The following table contains calculated values of the minimum direct gaps for 11 crystals that contain tellurium. The calculations were performed in FLEUR with LDA (VWN). Prior to these calculations, all structures were relaxed with r2SCAN. Unlike the other columns, the mean atomic mass derives from the chemical formula alone.

```
crystal        structure  minimum direct gap (eV)  mean atomic mass (u)
Al2TeSe4            I4/m                      1.8                    71
Pb2TeS              R-3m                      0.5                   144
Pb4Te2SeS           Pmm2                      0.3                   149
AlInCdTe4            I-4                      1.2                   109
CdPbTe2             P3m1                      1.1                   144
Ba2MgTeO6          Fm-3m                      2.1                    52
AlTlCdTe4            I-4                      0.5                   122
Mg2AlCuTe4         I-42m                      1.3                    81
Lu2SnTe            I-42d                      0.3                   149
K2Te        antifluorite                      2.0                    69
La2BeSb2Te         P-6m2                      0.9                   110
```

For the 3 crystals in the table that contain lead, the mean minimum direct gap amounts to 0.6 eV. The remaining crystals average 1.3 eV. In general, crystals with a larger minimum direct gap have a lower mean atomic mass, although the relation is not strict. This does not hold for CdPbTe2 and AlTlCdTe4. The minimum direct gap is 1.1 eV for CdPbTe2 and 0.5 eV for AlTlCdTe4, whereas the mean atomic mass is 144 u for CdPbTe2 and 122 u for AlTlCdTe4, so that the mean atomic mass of CdPbTe2 is higher.